# Crystals with the cubic perovskite structure: lattice parameter a and density

I calculated the lattice parameter a and density of 15 crystals with the cubic perovskite structure with PBEsol, using VASP, and collected the results in the following table. No calculation was needed for the mean atomic mass, as it was obtained from the formula of each crystal.

| crystal | a (Å) | density (g/cm³) | mean atomic mass (u) |
|---|---|---|---|
| NaSrI3 | 6.305 | 3.26 | 98.3 |
| CsSnI3 | 6.138 | 4.54 | 126.5 |
| NaSnI3 | 6.112 | 3.80 | 104.5 |
| RbCdI3 | 5.881 | 4.72 | 115.7 |
| CsSnBr3 | 5.769 | 4.25 | 98.3 |
| CaAgI3 | 5.629 | 4.92 | 105.7 |
| NaGeBr3 | 5.411 | 3.52 | 67.1 |
| KMgBr3 | 5.271 | 3.44 | 60.6 |
| NaNbSe3 | 5.024 | 4.62 | 70.6 |
| RbPdCl3 | 4.889 | 4.24 | 59.6 |
| PtTeSe3 | 4.880 | 8.00 | 111.9 |
| ScWAs3 | 4.834 | 6.67 | 90.7 |
| AgHgF3 | 4.454 | 6.87 | 73.1 |
| AgPdF3 | 4.157 | 6.27 | 54.3 |
| BaMoO3 | 4.022 | 7.18 | 56.3 |

Crystals with a larger lattice parameter a tended to have a lower density. CsSnI3 and KMgBr3 went against this. With 6.138 Å, CsSnI3 had a larger lattice parameter a than KMgBr3, which had 5.271 Å. Even so, the density of CsSnI3, 4.54 g/cm³, was higher than that of KMgBr3, 3.44 g/cm³. The highest density in the table was found for PtTeSe3, at 8.00 g/cm³, while the lowest density was that of NaSrI3, at 3.26 g/cm³. Splitting the table into the 4 crystals that contain sodium and the rest gave a mean density of 3.80 g/cm³ for the first group and 5.55 g/cm³ for the second.